### Computed density, transverse speed of sound and longitudinal speed of sound for crystals that contain phosphorus

This table gives calculated values, not measured ones: the density, transverse speed of sound and longitudinal speed of sound of 6 crystals that contain phosphorus, obtained with PET-OMat-S in UPET.

```
crystal           density (g/cm³)  transverse speed of sound (km/s)  longitudinal speed of sound (km/s)
TaVMoP3 (P3m1)                8.0                              3.92                                 6.6
In4SbAs2P (Amm2)              5.2                              2.13                                 3.9
Ga2In3As4P (R3m)              5.1                              2.37                                 4.2
Cd4P6ICl (C2)                 4.6                              2.17                                 3.9
NaScZn4P4 (P2/m)              4.2                              3.25                                 5.5
B4P3N (P-43m)                 3.0                              7.62                                11.6
```

Ranking the crystals by longitudinal speed of sound and by transverse speed of sound gives broadly similar orders, with a higher longitudinal speed of sound usually meaning a higher transverse speed of sound.